Calculated values of density of states near the Fermi level and defect formation energy for point defects in crystals that contain titanium

Listed below are 10 point defects in crystals that contain titanium. For each, the density of states near the Fermi level and defect formation energy were obtained by calculation with PBE in CP2K 2026.2.

```
crystal,crystal structure,defect,DOS within 0.4 eV of the Fermi level (states/eV per atom),defect formation energy (eV)
Ti3CN2,P-3m1,"Ti vacancy (next to 3 C and 3 N), cell of 23 atoms",0.25,5.4
TiNb3Al2C2,P3m1,"Al vacancy (next to 6 Al and 6 Nb), cell of 31 atoms",0.45,3.2
Ti2TaAl8Ru,Amm2,"Al vacancy (next to 6 Al, 2 Ru, 1 Ta and 3 Ti), cell of 35 atoms",0.52,1.8
HfTiCN,R3m,"Hf-on-Ti antisite, cell of 28 atoms",0.29,-0.4
TiMo3N4,P6_3/mmc,"Mo-on-Ti antisite, cell of 32 atoms",0.47,2.2
KTiO3,P4mm,"H interstitial, cell of 31 atoms",0.40,-2.0
Ti3NbSi4,Pmmm,"Si vacancy (site 2 of 2), −1.2% biaxial strain in the (001) plane, cell of 31 atoms",0.63,1.9
Ti6GaPb,P-6m2,"Ga-on-Ti antisite (site 1 of 2), cell of 24 atoms",1.19,-0.1
Ti4H5,P-42m,"H vacancy (site 2 of 3), cell of 35 atoms",0.56,0.9
ZrTiSi2Ge2,F222,"Ge-on-Ti antisite, cell of 36 atoms",0.41,3.7
```

For the crystals in the table, the defect formation energy does not follow the density of states near the Fermi level in any evident way.

Only neutral defects are treated, and the pure elements serve as the source and sink of the exchanged atoms.